For 8 crystals that contain boron, we calculated the effective hole mass and minimum direct gap with LDA, using SIESTA 5.4.2. The results are given below. The geometries entering these calculations had been relaxed with PBE.

| crystal | structure | hole mass (mₑ) | minimum direct gap (eV) |
|---|---|---|---|
| KBe2BCl2O3 | R32 | 1.964 | 5.4 |
| AlInB2N4 | R3m | 0.851 | 1.0 |
| Al2GaBN4 | Cm | 0.621 | 3.3 |
| ScGa2BP4 | Pm | 0.691 | 0.9 |
| AlIn2BN4 | Pm | 0.426 | 0.9 |
| Al3BN4 | P3m1 | 0.766 | 4.4 |
| Sc2InBN4 | I-4m2 | 0.494 | 0.6 |
| KBe2BH2O3 | R32 | 2.041 | 4.8 |

A larger minimum direct gap is, in most cases, accompanied by a larger effective hole mass. KBe2BCl2O3 departs from this trend. Its minimum direct gap is larger than that of KBe2BH2O3 (5.4 eV against 4.8 eV), yet its effective hole mass is smaller (1.964 mₑ against 2.041 mₑ).

KBe2BH2O3 has the largest effective hole mass in the table, and AlIn2BN4 has the smallest effective hole mass. Averaged over the 5 crystals that contain nitrogen, the effective hole mass is 0.632 mₑ, against 1.565 mₑ for the other crystals.